Calculations with PBE in SIESTA 5.4.2 supply the band gaps of the 11 crystals of space group P4/nmm shown below. The crystal structures had previously been relaxed with r2SCAN, and these calculations were made on the relaxed structures. It should be understood that the mean atomic mass follows from the formula and is not a calculated result.

| crystal | mean atomic mass (u) | band gap (eV) |
|---|---|---|
| TiAlN2 | 26 | 0.00 |
| YAlN2 | 36 | 0.32 |
| BaNaHfBiO6 | 64 | 1.38 |
| LaZnSbS | 90 | 0.00 |
| ZrTaN | 95 | 0.00 |
| NaMnBi | 96 | 0.44 |
| TaNbN | 96 | 0.00 |
| KMnBi | 101 | 0.69 |
| RbMnBi | 116 | 0.56 |
| HfTaN | 124 | 0.00 |
| CsMnBi | 132 | 0.68 |

- The series NaMnBi 0.44 eV, KMnBi 0.69 eV, RbMnBi 0.56 eV, CsMnBi 0.68 eV differs in one element only, taken successively down a group, but the band gap does not change monotonically.
- The mean atomic mass and the band gap do not appear to be related in any systematic way here.
- The mean band gap is 0.75 eV for the 5 crystals that contain bismuth, as against 0.05 eV for the rest of the table.